The following table gives the density and volume per atom of 15 crystals of the CsCl type, as calculated in SevenNet with SevenNet-l3i5. The mean atomic mass column follows from the chemical formula and does not depend on the calculations.

| crystal | mean atomic mass (u) | density (g/cm³) | volume per atom (Å³) |
|---|---|---|---|
| WMo | 139.90 | 14.486 | 16.0 |
| LiPt | 101.01 | 13.242 | 12.7 |
| TiW | 115.85 | 12.070 | 15.9 |
| NiPd | 82.56 | 10.198 | 13.4 |
| MgAu | 110.64 | 10.147 | 18.1 |
| NbRu | 96.99 | 9.954 | 16.2 |
| FeRh | 79.38 | 9.590 | 13.7 |
| TiRu | 74.47 | 8.430 | 14.7 |
| SrTl | 146.00 | 6.964 | 34.8 |
| MgRh | 63.61 | 6.907 | 15.3 |
| ScCu | 54.25 | 5.221 | 17.3 |
| CsI | 129.91 | 4.232 | 51.0 |
| RbI | 106.18 | 3.915 | 45.0 |
| KI | 83.00 | 3.371 | 40.9 |
| MgSc | 34.63 | 2.474 | 23.2 |

In most cases, a larger volume per atom goes together with a lower density. Comparing MgAu with MgRh shows an exception. The volume per atom of MgAu is larger (18.1 Å³ against 15.3 Å³), while its density is higher (10.147 g/cm³ against 6.907 g/cm³). The mean atomic mass explains the result. At 110.64 u, the atoms of MgAu are heavier than those of MgRh, at 63.61 u. Since density is mean atomic mass divided by volume per atom, this makes MgAu the denser crystal despite its larger volume per atom. For KI 40.9 Å³, RbI 45.0 Å³, CsI 51.0 Å³, where a single element moves down its group, the volume per atom goes up at each step.